Films with (001) faces: band gap and electron affinity

For 9 films with (001) faces, the band gap and electron affinity below were calculated with r2SCAN using VASP.

```
crystal       crystal structure             film  band gap (eV)  electron affinity (eV)
RuS2(001)                  Pa-3            5.6 Å          1.110                    4.02
NaSb(001)                P2_1/c            5.5 Å          1.458                    2.22
HfTe2(001)                Fd-3m            5.6 Å          0.801                    4.50
HfO2(001)              P4_2/mnm            4.8 Å          3.093                    1.86
CaSe(001)             rock salt           14.7 Å          2.638                    2.36
PbF2(001)              P4_12_12            8.0 Å          4.991                    1.77
NaH(001)              rock salt           16.8 Å          3.852                    0.58
Si3Sn(001)                 Cmcm  4.0 Å, H-capped          2.303                    2.90
Ba2PdO3(001)               Immm           13.2 Å          0.384                    2.00
```

Electron affinity and band gap tend to run opposite ways: a larger electron affinity mostly means a smaller band gap. The tendency fails for Si3Sn(001) compared with Ba2PdO3(001): electron affinity 2.90 eV against 2.00 eV, yet band gap 2.303 eV against 0.384 eV, so its band gap is larger despite its larger electron affinity. Of these crystals, HfTe2(001) has the largest electron affinity, at 4.50 eV, and NaH(001) the smallest electron affinity, at 0.58 eV.